**Band gaps in crystals that contain tin**

Below are band gaps for 11 crystals that contain tin. The values come from r2SCAN+D3(BJ) calculations run in VASP 6.6.1. The crystal structures were relaxed beforehand with PBE+D3(BJ). Mean atomic mass is a property of the formula, not a result of these runs.

| crystal | band gap (eV) | mean atomic mass (u) |
|---|---|---|
| SnS2 (Pa-3) | 0.000 | 60.94 |
| SnSeS (C2/m) | 1.016 | 76.58 |
| CuSnO2 (P4mm) | 0.000 | 53.56 |
| MgSnO2 (Cm) | 2.847 | 43.75 |
| SnPbO2 (Pmma) | 0.630 | 89.48 |
| SnSeS (P2_1/m) | 0.918 | 76.58 |
| Sn2TeSeS2 (P3m1) | 0.000 | 84.69 |
| HgSnSe3 (P3m1) | 0.000 | 111.24 |
| SnS2 (I4/m) | 0.542 | 60.94 |
| SnS2 (Fd-3m) | 1.384 | 60.94 |
| CdCu2SnS4 (C2) | 0.000 | 60.81 |

Sorting by band gap does not bring out any clear order in mean atomic mass.